The table below gives the band gap, effective electron mass and volume per atom for 12 crystals of space group R-3m that contain oxygen, all of them calculated with r2SCAN in VASP.

\begin{tabular}{lrrr}
\hline
crystal & band gap (eV) & electron mass (mₑ) & volume per atom (Å³) \\
\hline
NaAg7O4 & 0.85 & 1.8 & 18.01 \\
Sn2SO3 & 2.37 & 0.3 & 16.55 \\
KYO2 & 4.56 & 0.7 & 16.04 \\
ScSiO & 0.34 & 0.8 & 14.72 \\
GaIn3Cd2O8 & 1.58 & 0.2 & 13.36 \\
Ba2ZnB2O6 & 4.47 & 0.5 & 12.51 \\
Sc3Zn2InO8 & 3.52 & 0.4 & 12.17 \\
Mg3ZnSn2O8 & 1.88 & 0.3 & 11.32 \\
Mg3ZnSi2O8 & 4.55 & 0.4 & 9.42 \\
Mg3ZnO4 & 4.11 & 0.4 & 9.37 \\
HfSiO4 & 2.20 & 0.9 & 9.23 \\
NiO & 2.31 & 1.1 & 9.02 \\
\hline
\end{tabular}

At 18.01 Å³, the volume per atom of NaAg7O4 is the largest in the table. The smallest volume per atom, 9.02 Å³, belongs to NiO. In this table I find no clear relation between the volume per atom and the band gap. The mean volume per atom is 10.04 Å³ among the 3 crystals that contain magnesium and 13.51 Å³ among those that do not. Although the volume per atom is almost equal for Mg3ZnO4 (9.37 Å³) and HfSiO4 (9.23 Å³), the band gap is 4.11 eV for the former and 2.20 eV for the latter.